Density, formation energy, band gap and mean nearest-neighbour distance: results for crystals that contain barium

Here are the calculated density, formation energy, band gap and mean nearest-neighbour distance of 10 crystals that contain barium. Method: PBEsol, run in ABINIT.

| crystal | structure | density (g/cm³) | formation energy (eV/atom) | band gap (eV) | mean nearest-neighbour distance (Å) |
|---|---|---|---|---|---|
| Ba2HfPbO6 | P4/mmm | 8.4 | −2.59 | 1.46 | 2.253 |
| BaSrHfPbO6 | Pmmm | 8.0 | −2.56 | 1.65 | 2.237 |
| Ba2SnPbO6 | P4/mmm | 7.7 | −1.98 | 0.00 | 2.254 |
| BaSrZnWO6 | F-43m | 7.4 | −2.53 | 2.99 | 2.117 |
| Ba2TiSnO6 | Fm-3m | 6.7 | −2.75 | 2.93 | 2.160 |
| Ba2TiSnO6 | P4mm | 6.6 | −2.75 | 2.49 | 2.129 |
| BaSrTi2O6 | P4/mmm | 5.7 | −3.24 | 1.84 | 2.116 |
| BaSrTi2O6 | R3m | 5.6 | −3.24 | 2.13 | 2.058 |
| BaSr2Ti3O9 | P-3m1 | 5.5 | −3.25 | 1.84 | 2.115 |
| K2BaGeO4 | I-4 | 3.7 | −1.99 | 2.83 | 2.102 |

A higher density tends to go with a larger mean nearest-neighbour distance. The trend fails for Ba2HfPbO6 and Ba2SnPbO6. Ba2HfPbO6 has the higher density of the two, 8.4 g/cm³ against 7.7 g/cm³. Still, its mean nearest-neighbour distance is smaller, at 2.253 Å against 2.254 Å.

For the 3 crystals that contain lead, the density averages 8.0 g/cm³. The remaining crystals average 5.9 g/cm³. Across the table, the density ranges from 3.7 g/cm³ for K2BaGeO4 to 8.4 g/cm³ for Ba2HfPbO6.